Minimum direct gap and density of crystals that contain lead

This table holds calculated minimum direct gap and density for 13 crystals that contain lead. The method is PBEsol, and the program is Quantum ESPRESSO.

```
crystal               minimum direct gap (eV)  density (g/cm³)
CsPbCl3 (Pnma)                           3.38            4.577
HfAl2PbO6 (P4/mmm)                       3.03            8.798
ZrTiPb2O6 (I4mm)                         2.61            8.119
BaSrHfPbO6 (F-43m)                       2.50            8.006
PbCN2 (R-3m)                             2.11            6.054
CdPbS2 (P-4m2)                           1.29            5.438
Cd2PbS3 (I-4m2)                          1.20            5.259
CsKPb2I6 (P4/mmm)                        1.20            4.588
SrSiGePbO6 (Pmmm)                        1.12            7.731
Zr2Pb3S7 (I4/mmm)                        0.98            5.823
MgPbSe2 (R-3m)                           0.82            6.652
Ca2Pb (antifluorite)                     0.68            4.482
Pb5Se4S (I4/mmm)                         0.15            8.263
```

The density and the minimum direct gap vary here without any clear connection. ZrTiPb2O6 and Pb5Se4S have nearly the same density, 8.119 g/cm³ and 8.263 g/cm³, but clearly different minimum direct gaps: 2.61 eV against 0.15 eV.